Crystals that contain platinum: elastic constant C11, density and elastic constant C33

Listed below are elastic constant C11, density and elastic constant C33 of 16 crystals that contain platinum. All values were calculated with PET-OMat-S using UPET.

| crystal | structure | C11 (GPa) | density (g/cm³) | C33 (GPa) |
|---|---|---|---|---|
| Al3CuPt | I4mm | 179.62 | 7.756 | 157.55 |
| Al3CoNiPt | P4mm | 235.15 | 8.521 | 200.57 |
| LaCoPtSi2 | I-4m2 | 189.02 | 8.613 | 194.26 |
| Ta2PtO6 | P4_2/mnm | 225.82 | 9.628 | 293.97 |
| Al3CuPtRh3 | P4mm | 251.64 | 9.892 | 276.08 |
| Zn4Ni3Pt | R3 | 168.05 | 9.956 | 162.18 |
| Co6NiPt | P-6m2 | 284.63 | 10.954 | 330.44 |
| MnFe5Co2Pt2 | P4/mmm | 235.91 | 11.260 | 125.81 |
| NiPtGe | I-4m2 | 181.95 | 11.700 | 175.39 |
| TiNiPtRu | P4mm | 198.26 | 11.901 | 260.20 |
| Fe2NiPt | P4/mmm | 224.53 | 12.034 | 310.16 |
| NbPt2Mo5 | P-4m2 | 394.54 | 12.502 | 400.09 |
| FeCoPt | I4mm | 266.50 | 13.214 | 202.44 |
| TaAlCoPt | P4mm | 338.34 | 13.586 | 314.81 |
| Ag2PtIr3 | P4mm | 389.96 | 17.462 | 240.85 |
| CuPtIr | P3m1 | 408.36 | 17.660 | 342.79 |

Broadly, elastic constant C11 rises with elastic constant C33. An exception is Fe2NiPt. Its elastic constant C33, 310.16 GPa, is higher than that of FeCoPt, 202.44 GPa, but its elastic constant C11, 224.53 GPa, is lower than the 266.50 GPa of FeCoPt.